Computed band gaps for a set of crystals that contain cadmium

We begin with a table of 6 crystals that contain cadmium and their band gaps. The values come from calculations with MS2, carried out in GPAW. The crystal structures were relaxed beforehand with rev-vdW-DF2, a different method from the one used for these values. The column with the mean atomic mass is not calculated. Its values follow from the formula of each crystal.

```
crystal            band gap (eV)  mean atomic mass (u)
CdSnO2 (P4mm)              0.620                  65.8
CdSn3O4 (P4mm)             0.326                  66.6
CdGeSb2Te5 (P3m1)          0.173                 118.5
Cd2Bi2Te5 (P-3m1)          0.000                 142.3
Cd2Si2P3I3 (Cm)            0.000                  75.5
CdSnS2 (P4mm)              0.000                  73.8
```

There is a tendency in the table for the mean atomic mass to be lower where the band gap is larger. The tendency is not without exceptions. Compare CdGeSb2Te5 with CdSnS2: the band gap of CdGeSb2Te5, 0.173 eV, is larger than the 0.000 eV of CdSnS2, and yet the mean atomic mass of CdGeSb2Te5, 118.5 u, is higher than that of CdSnS2, 73.8 u. If we take the 3 crystals that contain tin, their mean band gap is 0.315 eV. For the remaining crystals it is 0.058 eV.